# Calculated minimum direct gap, effective hole mass and effective electron mass of crystals of three elements

For 11 crystals of three elements, the minimum direct gap, effective hole mass and effective electron mass were calculated with r2SCAN+rVV10 using VASP, and the results are gathered in the following table. Structural relaxation had been performed earlier with r2SCAN, and the resulting crystal structures were used as they were.

| crystal | minimum direct gap (eV) | hole mass (mₑ) | electron mass (mₑ) |
|---|---|---|---|
| Hf3SiO8 (Immm) | 3.26 | 1.703 | 0.9 |
| TlAsF6 (R-3) | 5.44 | 3.155 | 0.9 |
| InCdBr3 (Pnma) | 2.55 | 2.508 | 0.7 |
| Cd4Te3Se (Pmm2) | 0.93 | 0.211 | 0.1 |
| ZnCdSe2 (P-4m2) | 1.24 | 0.248 | 0.1 |
| CaZrO3 (P4mm) | 4.41 | 1.608 | 0.7 |
| Al2CO (I-42d) | 2.71 | 1.301 | 0.4 |
| ZrSi3C4 (P3m1) | 1.44 | 2.071 | 1.2 |
| KHgS (C2/m) | 1.33 | 1.524 | 0.4 |
| ZrGeTe4 (Cmc2_1) | 0.67 | 0.385 | 0.4 |
| TiSnS4 (I-4) | 1.57 | 0.928 | 0.7 |

As a rough tendency, rather than a strict rule, the effective hole mass is larger for those crystals whose minimum direct gap is larger. An exception can be seen in CaZrO3 compared with InCdBr3, since CaZrO3 has a larger minimum direct gap (4.41 eV as opposed to 2.55 eV) but a smaller effective hole mass (1.608 mₑ as opposed to 2.508 mₑ).

For the 3 crystals that contain oxygen, the minimum direct gap averages 3.46 eV, whereas for the remaining crystals it averages 1.90 eV. Within this set, TlAsF6 has the largest minimum direct gap, at 5.44 eV, whereas ZrGeTe4 has the smallest minimum direct gap, at 0.67 eV.